Results for crystals of space group Cm: mean nearest-neighbour distance, density and density of states near the Fermi level

The table lists the mean nearest-neighbour distance, density and density of states near the Fermi level of 11 crystals of space group Cm, as calculated with PBEsol in VASP. The mean atomic mass is derived from the chemical formula rather than from the calculations.

| crystal | mean nearest-neighbour distance (Å) | density (g/cm³) | mean atomic mass (u) | DOS within 0.2 eV of the Fermi level (states/eV per atom) |
|---|---|---|---|---|
| Si6GeC | 2.1364 | 3.0 | 31.6 | 0.1 |
| AlBSbN | 1.8660 | 4.6 | 43.4 | 0.3 |
| Ga2InAsN2 | 2.0682 | 6.2 | 59.5 | 0.0 |
| InSbTe2S | 2.7657 | 6.2 | 104.8 | 0.5 |
| Nb3VC2N2 | 2.1451 | 7.6 | 47.7 | 0.6 |
| TaNb3AsP3 | 2.5266 | 8.2 | 78.4 | 0.1 |
| WMoAs2P2 | 2.3543 | 8.7 | 81.9 | 0.2 |
| Pd3Sn2Sb2 | 2.6930 | 9.2 | 114.3 | 0.4 |
| TaNb4N5 | 2.2096 | 9.7 | 62.3 | 0.1 |
| Ta5SbAs3 | 2.6577 | 12.4 | 139.0 | 0.3 |
| TaAgW3 | 2.7012 | 17.2 | 168.1 | 0.6 |

Crystals with a higher mean atomic mass mostly have a larger mean nearest-neighbour distance as well. Not all crystals follow this pattern. For Ta5SbAs3, the mean atomic mass is 139.0 u and thus higher than the 104.8 u of InSbTe2S, while the mean nearest-neighbour distance of Ta5SbAs3 (2.6577 Å) is smaller than that of InSbTe2S (2.7657 Å).